The table lists 9 crystals of three elements. For each, it gives the formation energy and mean nearest-neighbour distance. All values were calculated with MACE-MPA-0 in MACE.

\begin{tabular}{lrr}
\hline
crystal & formation energy (eV/atom) & mean nearest-neighbour distance (Å) \\
\hline
Co2RhIr (P2/m) & 0.2378 & 2.476 \\
LiSiPb (P6\_3/mmc) & 0.1432 & 2.928 \\
FeCoNi (I4mm) & -0.0104 & 2.490 \\
Ga3As2P (Cc) & -0.3845 & 2.415 \\
NbVC (P4/nmm) & -0.4356 & 2.072 \\
TaNb2C3 (Immm) & -0.5796 & 2.237 \\
RuPbO3 (I4/mcm) & -1.0847 & 2.133 \\
Ti3NbN4 (P4/mmm) & -1.5711 & 2.105 \\
TaAgO3 (R-3c) & -2.1514 & 2.101 \\
\hline
\end{tabular}

The top value of the mean nearest-neighbour distance belongs to LiSiPb: 2.928 Å. The bottom value belongs to NbVC: 2.072 Å. The mean nearest-neighbour distance and the formation energy tend to rise together. A larger mean nearest-neighbour distance usually comes with a higher formation energy. Some crystals may not follow.

An exception is RuPbO3 compared with NbVC. Its mean nearest-neighbour distance is larger: 2.133 Å versus 2.072 Å. Its formation energy is lower: −1.0847 eV/atom versus −0.4356 eV/atom. Compare RuPbO3 with TaAgO3. The mean nearest-neighbour distance is almost equal, 2.133 Å against 2.101 Å. The formation energy is not: −1.0847 eV/atom against −2.1514 eV/atom.